**Fermi velocity and density of states near the Fermi level computed for crystals that contain zinc**

For 15 crystals that contain zinc we compute the Fermi velocity and density of states near the Fermi level with PBE, using GPAW 26.7.0, and collect the results in the table below. Before these calculations, we relax the crystal structures with PBEsol. The formula of each crystal fixes its mean atomic mass, so this column is not a computed result.

```
crystal   structure  mean atomic mass (u)  mean Fermi velocity (×10⁵ m/s)  DOS within 0.2 eV of the Fermi level (states/eV per atom)
LiZn          Fd-3m                    36                            10.3                                                      0.301
Sc2ZnAl      P4/mmm                    46                             3.3                                                      0.628
Mn2ZnAl      P4/mmm                    51                             3.8                                                      0.681
ScVZn2       P4/mmm                    57                             2.1                                                      0.809
TiZn2Ni      P4/mmm                    59                             3.3                                                      0.861
MnZn3          Cmmm                    63                             4.1                                                      0.604
ZnNiCu2      P4/mmm                    63                             6.7                                                      0.274
TiZn2Pd      P4/mmm                    71                             3.5                                                      0.808
ZnAl2Pt       P-3m1                    79                             8.4                                                      0.448
Zn2TeSe       P-6m2                    84                             5.5                                                      0.221
Zn2PdPt        Pmmm                   108                            10.5                                                      0.197
ZnSnTe2        R-3m                   110                             7.7                                                      0.321
ZnAlW2       P4/mmm                   115                             5.4                                                      0.654
Ta3Zn          Pmm2                   152                             3.0                                                      0.901
ZnPt3    Cu3Au type                   163                             4.5                                                      0.857
```

Ta3Zn shows the highest density of states near the Fermi level in the table (0.901 states/eV per atom), while Zn2PdPt shows the lowest (0.197 states/eV per atom). The Fermi velocity and the density of states near the Fermi level largely run against each other: where the Fermi velocity is higher, the density of states near the Fermi level is usually lower. Compare ZnPt3 with Sc2ZnAl. The Fermi velocity of ZnPt3 is higher (4.5 ×10⁵ m/s against 3.3 ×10⁵ m/s), while its density of states near the Fermi level is higher (0.857 states/eV per atom against 0.628 states/eV per atom). A comparison of ZnAl2Pt with Zn2TeSe gives one more exception. The Fermi velocity is higher for ZnAl2Pt (8.4 ×10⁵ m/s) than for Zn2TeSe (5.5 ×10⁵ m/s), but the density of states near the Fermi level is higher for ZnAl2Pt (0.448 states/eV per atom) than for Zn2TeSe (0.221 states/eV per atom).